### A table of net spin moment per atom and formation energy for crystals that contain lanthanum

For 13 crystals that contain lanthanum, the net spin moment per atom and formation energy were calculated with PBE+U using VASP, and the results are collected in the following table. The mean atomic mass follows from the chemical formula alone and is not a result of the calculations.

| crystal | net moment per atom (μB) | formation energy (eV/atom) | mean atomic mass (u) |
|---|---|---|---|
| La8V2Ni2O17 (C2) | 0.28 | -3.25 | 55 |
| La3Co2O7 (Cmcm) | 0.00 | -2.90 | 54 |
| LaV2BiO7 (Imma) | 0.09 | -2.64 | 51 |
| LaVO3 (Pnma) | 0.00 | -3.28 | 48 |
| Sr3LaMn2O8 (Amm2) | 0.50 | -2.90 | 46 |
| La2MgCrO6 (P-1) | 0.20 | -3.23 | 45 |
| CsLaV2O7 (P4/mmm) | 0.00 | -2.75 | 44 |
| LaYNi2O6 (Pmc2_1) | 0.20 | -2.49 | 44 |
| Sr3LaV2O9 (P6_3/mmc) | 0.07 | -3.02 | 43 |
| LaV2SbO8 (I-4m2) | 0.00 | -2.63 | 41 |
| Na2La2Cr3O10 (Immm) | 0.35 | -2.58 | 38 |
| LaCo2F8 (I-42m) | 0.64 | -3.03 | 37 |
| Ca2LaVO6 (P2_1/c) | 0.00 | -3.13 | 37 |

Comparing net spin moment per atom with mean atomic mass across the table reveals no clear pattern. A mean net spin moment per atom of 0.06 μB is found for the 7 crystals that contain vanadium, compared with 0.32 μB for the others.